Computed elastic constant C33, mean nearest-neighbour distance and elastic constant C11 of crystals of space group R32

Calculations with MACE-MPA-0+D3(BJ) in MACE gave the elastic constant C33, mean nearest-neighbour distance and elastic constant C11 shown here. The table contains 10 crystals of space group R32.

| crystal | C33 (GPa) | mean nearest-neighbour distance (Å) | C11 (GPa) |
|---|---|---|---|
| YAlO3 | 238 | 2.014 | 317.8 |
| MgGeO3 | 328 | 1.941 | 306.2 |
| YGaO3 | 219 | 2.077 | 270.2 |
| YInO3 | 180 | 2.195 | 248.0 |
| GaBiO3 | 165 | 2.091 | 243.4 |
| CdSnO3 | 190 | 2.121 | 236.7 |
| AlInS3 | 147 | 2.441 | 142.9 |
| AlInSe3 | 106 | 2.581 | 105.1 |
| SrTi2B2O7 | 126 | 1.582 | 92.8 |
| Na2NbNO6 | 55 | 1.691 | 5.5 |

The mean nearest-neighbour distance varies without a clear pattern when the crystals are compared by elastic constant C33. AlInSe3 has the largest mean nearest-neighbour distance, with 2.581 Å. SrTi2B2O7 has the smallest, with 1.582 Å.